Calculations with PET-OMAD-S in UPET 0.3.1 give the surface energy and mean nearest-neighbour distance of 13 films with (010) faces. The table collects the results.

```
crystal            crystal structure    film  surface energy (J/m²)  mean nearest-neighbour distance (Å)
SnS(010)                        Pnma   6.0 Å                    0.5                                2.512
Hf4NbC3N2(010)                  Imm2   4.5 Å                    1.7                                2.139
SnPb4Te2S3(010)                 I4mm   6.2 Å                    0.1                                2.764
Si2SnN4(010)                  P2_1/m   7.6 Å                    2.0                                1.739
Nb2S5(010)                      Pmmn   7.5 Å                    0.6                                2.280
Li2TaSbN4(010)                  C2/m   7.7 Å                    2.0                                2.045
Al2GaInSb2P2(010)                 Cm   4.1 Å                    0.5                                2.409
HfTa2V2C5(010)                  Immm   6.6 Å                    1.5                                2.105
NiPdSi2(010)                  Pmn2_1   5.4 Å                    1.8                                2.327
CsGaSe3(010)                  P2_1/c  19.2 Å                    0.1                                2.626
CdAs(010)                       Pbca   3.9 Å                    0.4                                2.558
Li2Ga(010)                      Cmcm  18.7 Å                    1.2                                2.664
AlIn2Sb2As(010)                 Imm2  13.2 Å                    0.4                                2.623
```

The mean surface energy is 1.9 J/m² among the 3 crystals that contain nitrogen. It is 0.7 J/m² among all other entries. The surface energy and the mean nearest-neighbour distance tend to move in opposite directions. Where the surface energy is higher, the mean nearest-neighbour distance is mostly smaller. Li2Ga(010) is an exception. Its surface energy is higher than that of CdAs(010) (1.2 J/m² against 0.4 J/m²). Yet its mean nearest-neighbour distance, 2.664 Å, is larger than that of CdAs(010), 2.558 Å.